The calculations used PET-OMAD-S as implemented in UPET. They were carried out for 10 crystals of three elements. The table gives the resulting volume per atom, Debye temperature, Young's modulus and Poisson's ratio.

```
crystal  structure  volume per atom (Å³)  elastic Debye temperature (K)  Young's modulus (GPa)  Poisson's ratio
GaB12C2       R-3m                   7.8                        1246.51                    416             0.15
Zr4C3O        Cmmm                  12.5                         627.49                    333             0.23
HfNb3C4      Pm-3m                  11.3                         597.05                    383             0.26
GaBP2         P3m1                  15.5                         550.17                    164             0.25
Ca3MgS4      Pm-3m                  21.2                         473.51                    103             0.22
Sc2GaCu     P4/mmm                  17.5                         358.82                    107             0.29
Cu6AuPd      Fm-3m                  12.5                         318.52                    150             0.35
Li2GaPb     P4/mmm                  18.5                         203.52                     44             0.29
Li3NbS4      P-43m                  27.3                         196.62                     15             0.27
Rb4I3F       Pm-3m                  44.2                         127.21                     16             0.28
```

GaB12C2 has the highest Debye temperature of the table, 1246.51 K. Rb4I3F has the lowest, 127.21 K. Crystals with a higher Debye temperature mostly have a higher Young's modulus as well. Ca3MgS4 does not fit this pattern when set beside Cu6AuPd. Its Debye temperature is higher, 473.51 K against 318.52 K. Its Young's modulus is lower, 103 GPa against 150 GPa.